### Volume per atom, maximum atomic spin moment and formation energy of crystals of space group I4/mmm

The table below lists the volume per atom, maximum atomic spin moment and formation energy of 12 crystals of space group I4/mmm, all calculated with PBE+U in VASP.

```
crystal       volume per atom (Å³)  max. spin moment of an atom (μB)  formation energy (eV/atom)
GdAl8Tc4                      16.4                              6.92                      -0.432
Sr5Fe2MoO10                   14.9                              4.25                      -2.467
SrTa2Ni2O7                    12.7                              0.97                      -2.543
NaMnTl2F6                     16.1                              3.82                      -2.579
Ba2MnTcO6                     13.9                              4.55                      -2.601
Ca4Cr3O10                     11.6                              2.36                      -2.636
Sr2Ca2Cr3O10                  11.9                              2.05                      -2.680
RbNa2Fe2F7                    14.8                              3.76                      -2.772
K2LiCoF6                      13.2                              3.26                      -2.818
CsRb2Mn2F7                    18.0                              4.66                      -3.003
Sr4TiV2O10                    12.9                              0.98                      -3.143
CaV2F8                        12.4                              1.93                      -3.394
```

- Where the maximum atomic spin moment is larger, the volume per atom tends to be larger too.
- Compare Ca4Cr3O10 with SrTa2Ni2O7. The maximum atomic spin moment is larger for Ca4Cr3O10, 2.36 μB against 0.97 μB, and still the volume per atom of Ca4Cr3O10 is smaller: 11.6 Å³ against 12.7 Å³.
- GdAl8Tc4 has the largest maximum atomic spin moment in the table, 6.92 μB, while SrTa2Ni2O7 has the smallest, 0.97 μB.